Computed minimum direct gap, electron affinity and ionisation energy of sheets that contain tellurium

Calculations with PBE0@PBE in GPAW gave minimum direct gap, electron affinity and ionisation energy for 8 sheets that contain tellurium. The table collects the results. The crystal structures had been relaxed beforehand with PBE+D3(BJ).

```
crystal                        form  minimum direct gap (eV)  electron affinity (eV)  ionisation energy (eV)
Sb2Te3                     2 layers                     1.55                    3.65                    5.08
As2Te3                     2 layers                     1.44                    3.81                    5.25
GaTe        turned 180°, Te over Ga                     2.58                    3.54                    5.51
BiSbTeSe2   turned 180°, Se over Sb                     1.54                    4.22                    5.73
Bi2TeSe2       parallel, Se over Bi                     1.90                    4.26                    6.14
Bi4Te2Se3S             single layer                     2.17                    4.32                    6.18
TeI                    single layer                     2.21                    4.04                    6.25
In8Te2Se5S             single layer                     2.93                    3.73                    6.66
```

The minimum direct gap is largest for In8Te2Se5S (2.93 eV). It is smallest for As2Te3 (1.44 eV). In most pairs of crystals, the one with the higher ionisation energy also has the larger minimum direct gap. One exception is Bi2TeSe2. Its ionisation energy of 6.14 eV exceeds the 5.51 eV of GaTe. Its minimum direct gap, 1.90 eV, is nevertheless smaller than the 2.58 eV of GaTe.